For this exercise we took 13 crystals of two elements and calculated their mean nearest-neighbour distance and density with PBEsol, using GPAW. The results are in the table. Unlike the other columns, the mean atomic mass needed no calculation. We worked it out from the formula.

```
crystal   structure  mean atomic mass (u)  mean nearest-neighbour distance (Å)  density (g/cm³)
LiS           P-62m                    20                               2.3633            1.967
Mg2Ge        P4/nmm                    40                               2.7092            3.312
Si3N4         I-43d                    20                               1.7524            3.435
Al5Ag          P2/m                    40                               2.7881            4.111
Cs3As      P6_3/mmc                   118                               3.5829            4.380
SbBr3          P6_3                    90                               2.5911            4.413
Ge5Sn            Cm                    80                               2.4896            5.395
TiO       rock salt                    32                               2.1160            5.597
NiGe      NiAs type                    66                               2.4063            8.004
RhSe2          Pa-3                    87                               2.4905            8.008
GaCo      CsCl type                    64                               2.4718            9.188
Cu3Pd        P4/mmm                    74                               2.5860           10.014
Ag3W     Cu3Au type                   127                               2.8583           12.757
```

The largest mean nearest-neighbour distance in the table belonged to Cs3As, with 3.5829 Å, and the smallest to Si3N4, with 1.7524 Å. The mean atomic mass and the mean nearest-neighbour distance tended to move together. Crystals whose mean atomic mass was higher mostly had a mean nearest-neighbour distance that was larger. The trend did not hold for every pair. Ge5Sn had the higher mean atomic mass (80 u against 40 u), yet its mean nearest-neighbour distance (2.4896 Å) was smaller than that of Al5Ag (2.7881 Å).